Crystals that contain silver: calculated volume per atom, shear modulus and Poisson's ratio

Using the unnamed code with HSE06, we calculated the volume per atom, shear modulus and Poisson's ratio of 17 crystals that contain silver, and the results are collected in the table. Mean atomic mass is not a calculated result but follows from the chemical formula.

| crystal | volume per atom (Å³) | shear modulus (GPa) | mean atomic mass (u) | Poisson's ratio |
|---|---|---|---|---|
| Al4Ni3Ag (Cmmm) | 12.832 | 66 | 49.0 | 0.307 |
| GaAgO2 (R-3m) | 12.034 | 49 | 52.4 | 0.357 |
| Zr2Ti2CuAg (P4mm) | 18.319 | 47 | 74.9 | 0.320 |
| Al2NiAg (Heusler) | 13.929 | 44 | 55.1 | 0.354 |
| LaGa2Ag3O6 (C2/m) | 14.035 | 39 | 58.2 | 0.356 |
| AlAg (WC type) | 16.702 | 38 | 67.4 | 0.320 |
| Y3Zn2Ag (P4/mmm) | 23.430 | 35 | 84.2 | 0.267 |
| BaSrAgSbO6 (I-4) | 13.939 | 34 | 55.1 | 0.367 |
| AlAg (P-3m1) | 16.976 | 28 | 67.4 | 0.352 |
| LaAgO2 (R-3m) | 19.426 | 26 | 69.7 | 0.376 |
| Ga2CuAgSe4 (I-4) | 23.618 | 25 | 78.3 | 0.319 |
| Ga2CuAgTeSe3 (P1) | 24.958 | 24 | 84.4 | 0.313 |
| ScAgS2 (P3m1) | 21.013 | 23 | 54.2 | 0.351 |
| Ga2CuAgTe2Se2 (C2) | 26.366 | 23 | 90.5 | 0.308 |
| Ga2CuAgTe3Se (P1) | 27.763 | 23 | 96.6 | 0.303 |
| LiGa2AgSe4 (I-4) | 24.281 | 20 | 71.3 | 0.311 |
| Ca2GaAgSe4 (I-42m) | 30.300 | 7 | 71.7 | 0.417 |

As a rule, though not always, the entries with a higher shear modulus show a smaller volume per atom. For Zr2Ti2CuAg (shear modulus 47 GPa, volume per atom 18.319 Å³) and BaSrAgSbO6 (shear modulus 34 GPa, volume per atom 13.939 Å³), the tendency fails: the higher shear modulus belongs to Zr2Ti2CuAg, yet its volume per atom is larger. Mean shear modulus: 20 GPa for the 6 crystals that contain selenium, 39 GPa for the others.